For 14 films that contain sodium, the table gives the mean nearest-neighbour distance, electron affinity, minimum direct gap and surface energy as r2SCAN calculations in VASP 6.6.1 yield them.

```
crystal          crystal structure    film  mean nearest-neighbour distance (Å)  electron affinity (eV)  minimum direct gap (eV)  surface energy (J/m²)
NaCl(001)                rock salt   8.4 Å                                2.768                    1.09                     5.94                  0.204
NaMgSb(001)                 P4/nmm   7.6 Å                                3.068                    1.50                     1.80                  0.246
NaYbS2(11-20)                 R-3m   3.9 Å                                2.577                    2.37                     3.61                  0.761
Na3Bi(0001)               P6_3/mmc  19.2 Å                                3.149                    2.44                     0.45                  0.282
NaSbO2(001)                   C2/c   8.7 Å                                2.042                    2.57                     2.41                  0.460
NaZnSb(100)                 P4/nmm   4.4 Å                                2.761                    2.71                     0.86                  0.402
Na3In2CoO6(010)               C2/m   9.4 Å                                2.083                    2.96                     1.23                  1.512
NaTaN2(11-20)                 R-3m   4.7 Å                                2.126                    3.00                     0.72                  2.289
Na2PdC2(11-20)               P-3m1   6.7 Å                                1.895                    3.27                     0.70                  0.509
NaLaTe2(10-10)                R-3m   7.9 Å                                3.091                    3.58                     1.97                  0.686
NaMoO3F(010)                P2_1/m   3.7 Å                                1.866                    4.21                     4.18                  0.359
NaNO2(010)                    Imm2  13.6 Å                                1.540                    4.34                     2.32                  0.448
NaIO4(001)                  I4_1/a   8.8 Å                                1.887                    5.77                     2.94                  0.251
NaBiF6(001)                  Fm-3m  13.0 Å                                2.034                    6.80                     3.64                  0.113
```

As a rule, the crystals with the larger mean nearest-neighbour distance show the smaller electron affinity. One exception involves NaLaTe2(10-10) and NaSbO2(001). Although NaLaTe2(10-10) has the larger mean nearest-neighbour distance, with 3.091 Å against 2.042 Å, its electron affinity of 3.58 eV is larger than that of NaSbO2(001), 2.57 eV. Another pair runs against the tendency. Although Na3Bi(0001) shows the larger mean nearest-neighbour distance (3.149 Å, compared with 2.768 Å for NaCl(001)), its electron affinity of 2.44 eV is larger than that of NaCl(001) (1.09 eV). For NaSbO2(001) the mean nearest-neighbour distance is 2.042 Å and for NaBiF6(001) it is 2.034 Å, almost the same, but the electron affinity reaches 2.57 eV and 6.80 eV respectively.